### Crystals of space group Pmm2 that contain phosphorus: calculated Young's modulus, lattice parameter a and bulk modulus

This table collects calculated Young's modulus, lattice parameter a and bulk modulus for 6 crystals of space group Pmm2 that contain phosphorus, obtained with PET-OMat-S in UPET 0.3.1.

```
crystal,Young's modulus (GPa),a (Å),bulk modulus (GPa)
Al3BAsP3,128,3.73,89.7
Al2In2AsP3,92,4.07,67.0
Cu3SbP,75,3.17,77.4
Al4SbPN2,102,3.55,103.6
TaNbAsP,254,3.40,181.0
Al2Ga2AsP3,114,3.94,74.4
```

The largest lattice parameter a in the table belongs to Al2In2AsP3 (4.07 Å), the smallest to Cu3SbP (3.17 Å). Crystals with a higher bulk modulus mostly have a smaller lattice parameter a, though not without exception. Against this tendency, Al4SbPN2 combines a higher bulk modulus than Cu3SbP (103.6 GPa against 77.4 GPa) with a lattice parameter a that is larger (3.55 Å against 3.17 Å).